**Crystals with the rock-salt structure: Fermi velocity, lattice parameter a and degree of spin polarisation near the Fermi level**

The table lists Fermi velocity, lattice parameter a and degree of spin polarisation near the Fermi level for 11 crystals with the rock-salt structure, calculated with PBEsol in VASP.

```json
[
  {"crystal": "HoP", "mean Fermi velocity (×10⁵ m/s)": 0.3, "a (Å)": 5.546, "degree of spin polarisation (%)": 97},
  {"crystal": "PrAs", "mean Fermi velocity (×10⁵ m/s)": 0.4, "a (Å)": 5.917, "degree of spin polarisation (%)": 97},
  {"crystal": "HoAs", "mean Fermi velocity (×10⁵ m/s)": 0.3, "a (Å)": 5.725, "degree of spin polarisation (%)": 97},
  {"crystal": "HoSb", "mean Fermi velocity (×10⁵ m/s)": 0.3, "a (Å)": 6.128, "degree of spin polarisation (%)": 97},
  {"crystal": "SmO", "mean Fermi velocity (×10⁵ m/s)": 0.6, "a (Å)": 4.944, "degree of spin polarisation (%)": 95},
  {"crystal": "DyP", "mean Fermi velocity (×10⁵ m/s)": 0.4, "a (Å)": 5.578, "degree of spin polarisation (%)": 95},
  {"crystal": "TbSe", "mean Fermi velocity (×10⁵ m/s)": 0.7, "a (Å)": 5.740, "degree of spin polarisation (%)": 91},
  {"crystal": "SmBi", "mean Fermi velocity (×10⁵ m/s)": 0.7, "a (Å)": 6.433, "degree of spin polarisation (%)": 90},
  {"crystal": "TmP", "mean Fermi velocity (×10⁵ m/s)": 0.8, "a (Å)": 5.534, "degree of spin polarisation (%)": 89},
  {"crystal": "TmSb", "mean Fermi velocity (×10⁵ m/s)": 0.8, "a (Å)": 6.121, "degree of spin polarisation (%)": 88},
  {"crystal": "PrO", "mean Fermi velocity (×10⁵ m/s)": 1.0, "a (Å)": 4.914, "degree of spin polarisation (%)": 84}
]
```

For the 3 crystals that contain holmium, the mean degree of spin polarisation near the Fermi level comes to 97 %. The other crystals give 91 %. The table shows degree of spin polarisation near the Fermi level falling as Fermi velocity rises. Crystals with a higher Fermi velocity mostly have a lower degree of spin polarisation near the Fermi level.